Here are band gap, effective electron mass, effective hole mass and density for 7 crystals that contain tellurium. Every value was calculated with PBEsol, using VASP.

```
crystal,structure,band gap (eV),electron mass (mₑ),hole mass (mₑ),density (g/cm³)
CdPb2Te2Se,P3m1,0.8,0.431,0.51,6.11
LiInTe2,I4/mcm,0.4,0.200,0.41,5.58
Ga2PbTe4,Cccm,0.5,0.141,0.40,6.58
Zn3CdTeSeS2,Cm,0.4,0.113,0.24,5.13
Zn4Te3S,P-43m,1.0,0.101,0.20,5.49
Zn3CdTe2SeS,Amm2,0.7,0.086,0.19,5.46
Cd4TeSeS2,I-42m,0.6,0.070,0.18,5.38
```

By and large, the effective hole mass is larger for crystals whose density is higher. An exception shows up with Zn3CdTe2SeS, whose density of 5.46 g/cm³ is higher than that of Zn3CdTeSeS2 (5.13 g/cm³). Its effective hole mass, 0.19 mₑ, is nonetheless smaller than the 0.24 mₑ of Zn3CdTeSeS2. As a rule, PBEsol underestimates band gaps compared with measurement.